# A table of crystals that contain platinum and their shear modulus, transverse speed of sound and mean nearest-neighbour distance

We calculated the shear modulus, transverse speed of sound and mean nearest-neighbour distance for 10 crystals that contain platinum with PET-MAD-S 1.6 in UPET 0.3.1, and the results are listed below.

| crystal | shear modulus (GPa) | transverse speed of sound (km/s) | mean nearest-neighbour distance (Å) |
|---|---|---|---|
| PtRhIr2 (P4mm) | 145 | 2.714 | 2.699 |
| PtRhRu2 (P4mm) | 140 | 3.072 | 2.658 |
| VPdPt (Pmmm) | 90 | 2.566 | 2.669 |
| HfPtSi (half-Heusler) | 68 | 2.382 | 2.626 |
| AlCuAgPt (Pmmm) | 55 | 2.196 | 2.650 |
| LaAl3Pt (I4mm) | 38 | 2.360 | 2.624 |
| Pt2BiN3 (P2_1) | 35 | 1.757 | 1.802 |
| PtSnSe4 (Imma) | 24 | 1.864 | 2.558 |
| PtReTe2S2 (Imm2) | 15 | 1.340 | 2.468 |
| K2PtCl6 (Fm-3m) | 8 | 1.575 | 2.586 |

Crystals with a higher shear modulus mostly have a larger mean nearest-neighbour distance as well. Pt2BiN3 and K2PtCl6 go against this. With 35 GPa, Pt2BiN3 has the higher shear modulus (for K2PtCl6 it is 8 GPa), but the mean nearest-neighbour distance of Pt2BiN3, 1.802 Å, is smaller than that of K2PtCl6, 2.586 Å. The mean nearest-neighbour distance runs from 1.802 Å for Pt2BiN3 up to 2.699 Å for PtRhIr2.